Below are distance to the site's neighbours and change in volume per atom of 18 point defects in crystals that contain phosphorus. None of the values is measured. They were computed in UPET with PET-OMat-S+D3(BJ).

| crystal | crystal structure | defect | mean distance to neighbours (Å) | change in volume (%) |
|---|---|---|---|---|
| ZnCdSi2P4 | I-4 | Sb-doped, cell of 40 atoms | 2.691 | 2.110 |
| Ta2Nb2AsP3 | C2 | Sn-doped, cell of 32 atoms | 2.677 | 1.454 |
| Al2In2SbAs2P | Pm | 25% Mg | 2.671 | -1.566 |
| TaNbP2 | Imm2 | 8.33% Ge | 2.573 | 1.023 |
| Ga3Sb2P | P3m1 | S-doped, cell of 36 atoms | 2.565 | 0.835 |
| GaIn2AsP2 | Cm | Cd-doped, cell of 36 atoms | 2.559 | -0.174 |
| ScAlP2 | P3m1 | 5.56% Si | 2.550 | 0.168 |
| AlGa3P4 | P-43m | Cd-doped, cell of 32 atoms | 2.499 | 1.442 |
| Ga6AsP5 | P3m1 | 20% Ge | 2.483 | 2.341 |
| In5As2P3 | Imm2 | 10% Zn | 2.435 | -2.505 |
| Ga6As5P | P3m1 | Si-doped, cell of 36 atoms | 2.346 | -0.250 |
| Al5B2As5P2 | R3m | Si-doped, cell of 42 atoms | 2.344 | -0.617 |
| Al2GaBP4 | Pm | Te-doped, cell of 32 atoms | 2.286 | 2.186 |
| Al4Ga2As3P3 | P3m1 | Be-doped, cell of 48 atoms | 2.234 | -1.093 |
| Li3PO4 | Pmn2_1 | 8.33% Mn | 2.113 | 1.629 |
| LiVPO5 | Pnma | Zn-doped, cell of 32 atoms | 2.112 | 1.152 |
| In5BP2N4 | P3m1 | Ge-doped, cell of 36 atoms | 1.939 | -1.317 |
| BaSnP2O8 | C2/m | 25% Si | 1.631 | 1.672 |

Sb-doped ZnCdSi2P4 has the largest distance to the site's neighbours in the table: 2.691 Å. BaSnP2O8 with 25% Si has the smallest: 1.631 Å. The change in volume per atom and the distance to the site's neighbours show no clear relation in this table. Split the table by whether the crystals contain oxygen. The 3 that do average 1.952 Å in distance to the site's neighbours. The rest average 2.457 Å.